Table of crystals that contain fluorine with minimum direct gaps

This table holds minimum direct gaps of 11 crystals that contain fluorine. None of it is measured. I calculated everything with PBE in CP2K 2026.2. All structures had been relaxed with PBEsol first. I took the mean atomic mass from the formula, not from the calculations.

| crystal | structure | minimum direct gap (eV) | mean atomic mass (u) |
|---|---|---|---|
| Cs2RbInF6 | Fm-3m | 5.77 | 58.0 |
| KNa2AlF6 | Fm-3m | 5.35 | 22.6 |
| SrPbF4 | R-3m | 4.94 | 61.8 |
| CaHfO2F2 | R3m | 4.76 | 48.1 |
| Cs2InTlF6 | Fm-3m | 4.46 | 69.9 |
| LaOF | R-3m | 4.44 | 58.0 |
| InF3 | R-3c | 4.29 | 43.0 |
| BaSrI2F2 | P2_1/m | 4.14 | 86.1 |
| CsTiTlF6 | P3m1 | 4.13 | 55.5 |
| CaPdF4 | I4/mcm | 0.90 | 37.1 |
| AlGaAg6F12 | R-3m | 0.82 | 48.6 |

I find no clear relation between the minimum direct gap and the mean atomic mass in this table. For BaSrI2F2 and CsTiTlF6 the minimum direct gap is almost equal (4.14 eV, 4.13 eV). Their mean atomic masses differ clearly, 86.1 u and 55.5 u. Cs2RbInF6 has the largest minimum direct gap in the table, 5.77 eV. AlGaAg6F12 has the smallest, 0.82 eV. Not all of these crystals are known to be makeable. Some are only hypothetical, and calculations like these do not settle the question.